This section records the maximum zone-centre phonon frequency without LO shift, effective hole mass and minimum optical phonon frequency calculated for 9 crystals of two elements. All values came from PBEsol calculations carried out in VASP 6.6.1.

<table>
<tr><th>crystal</th><th>max. phonon at Γ, no LO shift (cm⁻¹)</th><th>hole mass (mₑ)</th><th>min. optical phonon at Γ (cm⁻¹)</th></tr>
<tr><td>In2Te5 (I4/m)</td><td>187.1</td><td>0.29</td><td>39</td></tr>
<tr><td>Si3Ge5 (P-43m)</td><td>399.7</td><td>0.13</td><td>84</td></tr>
<tr><td>SiSe2 (P3_221)</td><td>428.4</td><td>0.81</td><td>32</td></tr>
<tr><td>Y2O3 (P-3m1)</td><td>504.5</td><td>0.87</td><td>140</td></tr>
<tr><td>TiO2 (fluorite)</td><td>577.5</td><td>0.57</td><td>46</td></tr>
<tr><td>SnC (P3m1)</td><td>647.5</td><td>0.21</td><td>65</td></tr>
<tr><td>Li2O (Pn-3m)</td><td>754.5</td><td>2.10</td><td>-76</td></tr>
<tr><td>HfO2 (Pbca)</td><td>791.5</td><td>1.67</td><td>80</td></tr>
<tr><td>CaC2 (P-1)</td><td>1863.2</td><td>2.06</td><td>239</td></tr>
</table>

No crystal in the table exceeded Li2O in effective hole mass (2.10 mₑ), and none fell below Si3Ge5 (0.13 mₑ). Crystals with a larger effective hole mass tended to have a higher maximum zone-centre phonon frequency without LO shift as well. One exception was SiSe2, whose effective hole mass of 0.81 mₑ was larger than the 0.21 mₑ of SnC, while its maximum zone-centre phonon frequency without LO shift, 428.4 cm⁻¹, was lower than that of SnC, 647.5 cm⁻¹. Where the table gave a phonon frequency below zero, this was to be read as an imaginary frequency, and it showed that the structure was unstable in this form.